Covered here: 12 sheets that contain sulfur, each with its ionisation energy, band gap and electron affinity as calculated by vdW-DF-cx in SIESTA. Geometries come from an earlier relaxation with PBE+D3(BJ).

```
crystal,form,ionisation energy (eV),band gap (eV),electron affinity (eV)
Ti2Sn3S10,single layer,6.45,0.864,5.59
Sn2SeS3,3 layers,6.41,1.152,5.26
Hf2TiSnS8,single layer,6.40,0.593,5.81
ZrHf3S8,single layer,6.31,1.085,5.22
InS,single layer,6.30,1.958,4.34
ZrHfS4,2 layers,6.28,0.947,5.33
HfS2,3 layers,6.25,1.022,5.23
Sn5Se3S7,single layer,6.22,0.963,5.26
Ga3SeS2,single layer,6.01,2.348,3.66
WMoS4,single layer,5.99,1.835,4.16
W2MoS6,single layer,5.97,1.857,4.11
In2SeS,2 layers,5.78,1.223,4.55
```

As a rule, though not always, the entries with a larger electron affinity show a smaller band gap. Sn2SeS3 and HfS2 run against this tendency: Sn2SeS3 has the larger electron affinity of the two (5.26 eV against 5.23 eV), yet its band gap is larger (1.152 eV against 1.022 eV).

Crystals that contain tin, 4 in all, reach a mean band gap of 0.893 eV. The remaining ones come to 1.534 eV. Ga3SeS2 has the largest band gap in the table, at 2.348 eV, and Hf2TiSnS8 the smallest, at 0.593 eV.